## Crystals of space group C2/c: band gap, effective electron mass and mean nearest-neighbour distance

This table contains 13 crystals of space group C2/c and their band gap, effective electron mass and mean nearest-neighbour distance, each calculated with PBE in VASP 6.6.1.

| crystal | band gap (eV) | electron mass (mₑ) | mean nearest-neighbour distance (Å) |
|---|---|---|---|
| CdNiSi2O6 | 1.60 | 2.930 | 1.739 |
| LiTaO3 | 4.17 | 2.496 | 1.974 |
| ZrMo2O8 | 2.86 | 1.642 | 1.842 |
| TiGa2O5 | 2.31 | 1.264 | 1.930 |
| AlAuO3 | 1.41 | 1.105 | 1.945 |
| InAuO3 | 1.12 | 1.026 | 2.049 |
| GaAuO3 | 1.30 | 0.981 | 1.990 |
| ZrHf3O8 | 4.40 | 0.962 | 2.063 |
| BaSrZrHfO6 | 3.58 | 0.588 | 2.223 |
| Ag3PO4 | 0.46 | 0.588 | 1.827 |
| CuSbS2 | 1.03 | 0.582 | 2.328 |
| NaSbO2 | 1.48 | 0.477 | 2.085 |
| Si5Sn3 | 0.49 | 0.151 | 2.461 |

Crystals with a larger effective electron mass tend to have a smaller mean nearest-neighbour distance. The tendency does not hold for LiTaO3 and Ag3PO4. Although LiTaO3 has the larger effective electron mass, 2.496 mₑ compared with 0.588 mₑ, its mean nearest-neighbour distance of 1.974 Å is larger than the 1.827 Å of Ag3PO4.